### Worked example: formation energy and lattice parameter a of crystals of space group R-3m that contain nitrogen

For this exercise, 7 crystals of space group R-3m that contain nitrogen were calculated with optPBE-vdW in VASP, and the table gives their formation energy and lattice parameter a.

| crystal | formation energy (eV/atom) | a (Å) |
|---|---|---|
| CdGeN2 | 0.672 | 3.7129 |
| CdSiN2 | 0.359 | 3.6404 |
| CdCN2 | −0.013 | 3.6023 |
| TiNbN2 | −1.502 | 3.0615 |
| TiMoN2 | −1.066 | 3.0175 |
| TiVN2 | −1.498 | 2.9721 |
| TiAlN2 | −1.518 | 2.9273 |

Looking down the formation energy column, the largest value belongs to CdGeN2 (0.672 eV/atom) and the smallest to TiAlN2 (−1.518 eV/atom). Crystals with a higher formation energy mostly have a larger lattice parameter a as well. Check TiMoN2 and TiNbN2 for yourself. TiMoN2 has the higher formation energy (−1.066 eV/atom, against −1.502 eV/atom for TiNbN2), yet its lattice parameter a (3.0175 Å) is smaller than that of TiNbN2 (3.0615 Å). In the series CdCN2 −0.013 eV/atom, CdSiN2 0.359 eV/atom, CdGeN2 0.672 eV/atom, only one element changes, and the formation energy increases every time it is replaced by the next heavier one.